**Maximum atomic spin moment and formation energy for a set of crystals that contain ruthenium**

For 19 crystals that contain ruthenium, we calculated the maximum atomic spin moment and formation energy with PBE as implemented in CP2K 2026.2. The mean atomic mass in the table is not a result of the calculations. It follows directly from the chemical formula.

| crystal | structure | mean atomic mass (u) | max. spin moment of an atom (μB) | formation energy (eV/atom) |
|---|---|---|---|---|
| FeRu2Si | Heusler | 71.52 | 3.1 | -0.36 |
| Cr2AuRuO4 | C2/m | 58.25 | 3.0 | -1.21 |
| Fe4PdRu | Cmme | 71.81 | 2.8 | 0.09 |
| BaRuSnPbO6 | I-4 | 66.03 | 1.5 | -1.45 |
| CaZrRuPbO6 | F-43m | 53.56 | 1.5 | -2.05 |
| Zr2VRu3Si3 | Amm2 | 68.98 | 1.5 | -0.77 |
| Sr2ZrRuO6 | C2/m | 46.35 | 1.5 | -2.55 |
| Ca2TiRuO6 | I4/m | 32.51 | 1.4 | -2.47 |
| BaSrTiRuO6 | F-43m | 46.99 | 1.4 | -2.46 |
| SrRu2PbO6 | Pmn2_1 | 59.30 | 1.3 | -1.37 |
| CaRu2PbO6 | Imm2 | 54.54 | 1.2 | -1.37 |
| CoRu11 | Pmm2 | 97.56 | 1.0 | 0.04 |
| Sr2NbRuO6 | I4/m | 46.52 | 0.8 | -2.42 |
| Ta2IrRuO8 | Cmmm | 65.27 | 0.7 | -1.89 |
| CoRu3Si4 | Pm | 59.31 | 0.6 | -0.50 |
| RhRu | CsCl type | 101.99 | 0.5 | 0.52 |
| Ti3Al3Ru2 | Pmm2 | 53.34 | 0.4 | -0.48 |
| SrCaRuO4 | I4mm | 41.82 | 0.0 | -2.08 |
| NiRu | P3m1 | 79.88 | 0.0 | 0.15 |

For these crystals, knowing the formation energy says little about the maximum atomic spin moment. CaZrRuPbO6 and SrCaRuO4 have nearly the same formation energy, -2.05 eV/atom and -2.08 eV/atom, but their maximum atomic spin moment differs clearly, 1.5 μB against 0.0 μB. The calculations say nothing about whether each of these crystals can be made. Several exist only on paper.